The table below lists the Fermi velocity, density of states near the Fermi level and degree of spin polarisation near the Fermi level of 13 crystals of space group P-3m1, calculated with r2SCAN in VASP. Structural relaxation had been done separately, with PBEsol.

| crystal | mean Fermi velocity (×10⁵ m/s) | DOS within 0.2 eV of the Fermi level (states/eV per atom) | degree of spin polarisation (%) |
|---|---|---|---|
| MnMoP2 | 4.24 | 0.455 | 1 |
| CrFeBi2 | 4.21 | 0.693 | 8 |
| NiIr | 3.28 | 1.076 | 16 |
| VMnP2 | 3.07 | 0.500 | 18 |
| NbMnAs2 | 3.35 | 0.734 | 33 |
| MnZnTe2 | 4.65 | 0.171 | 41 |
| ZrVN2 | 3.98 | 0.329 | 44 |
| CrFeSb2 | 3.61 | 0.886 | 46 |
| Co2Cu | 4.99 | 0.528 | 50 |
| NiPt | 3.47 | 1.041 | 64 |
| CoNi2 | 3.58 | 1.007 | 73 |
| NiPd | 2.50 | 1.472 | 74 |
| CrFeTe2 | 4.34 | 0.409 | 77 |

The density of states near the Fermi level and the degree of spin polarisation near the Fermi level appeared unrelated for this set. Averaged over the 4 crystals that contain manganese, the degree of spin polarisation near the Fermi level was 23 %. For the rest it was 50 %.